Computed values for germanium-doped crystals: substitution energy, distance to the site's neighbours and change in volume per atom

For 13 germanium-doped crystals I ran SevenNet-0+D3(BJ) calculations in SevenNet. The table shows the resulting substitution energy, distance to the site's neighbours and change in volume per atom.

```
crystal,crystal structure,defect,substitution energy (eV),mean distance to neighbours (Å),change in volume (%)
GaSe,R3m,"Ge-doped, cell of 28 atoms",0.50,2.472,-0.53
In6SbAs5,P3m1,"Ge-doped, cell of 36 atoms",0.59,2.602,0.25
Al2AsP,R3m,"Ge-doped, +1.2% biaxial strain in the (0001) plane, cell of 28 atoms",1.10,2.449,0.23
Al2Ga3As5,R3m,"Ge-doped, cell of 30 atoms",0.97,2.493,0.12
Al2CdS4,I-4,"Ge-doped, cell of 35 atoms",2.06,2.260,0.12
SiO2,I4_1/amd,"Ge-doped, cell of 30 atoms",3.36,1.858,2.58
InAlSb2,R3m,"Ge-doped, cell of 28 atoms",0.57,2.749,0.45
Al2GaSb3,I-4m2,"Ge-doped, cell of 30 atoms",0.29,2.471,-1.29
Ga4As3P,R3m,"Ge-doped, −0.5% biaxial strain in the (0001) plane, cell of 32 atoms",0.63,2.452,-0.10
GaP,wurtzite,"Ge-doped, cell of 36 atoms",0.65,2.368,-0.17
In3AgP2Te2,P-4m2,"Ge-doped, cell of 32 atoms",0.55,2.601,0.93
InSe,P6_3/mmc,"Ge-doped, cell of 32 atoms",0.50,2.567,-1.39
ScAl2InO6,P-3m1,"Ge-doped, cell of 30 atoms",4.47,1.893,1.58
```

As a rough trend, the entries with a larger distance to the site's neighbours have a lower substitution energy. It doesn't hold for every pair. For Ge-doped In6SbAs5 I get a distance to the site's neighbours of 2.602 Å and a substitution energy of 0.59 eV, for Ge-doped Al2GaSb3 a distance to the site's neighbours of 2.471 Å and a substitution energy of 0.29 eV, so Ge-doped In6SbAs5 has the larger distance to the site's neighbours but its substitution energy is higher. Of all the entries, Ge-doped ScAl2InO6 comes out with the highest substitution energy (4.47 eV), while the lowest substitution energy belongs to Ge-doped Al2GaSb3 (0.29 eV).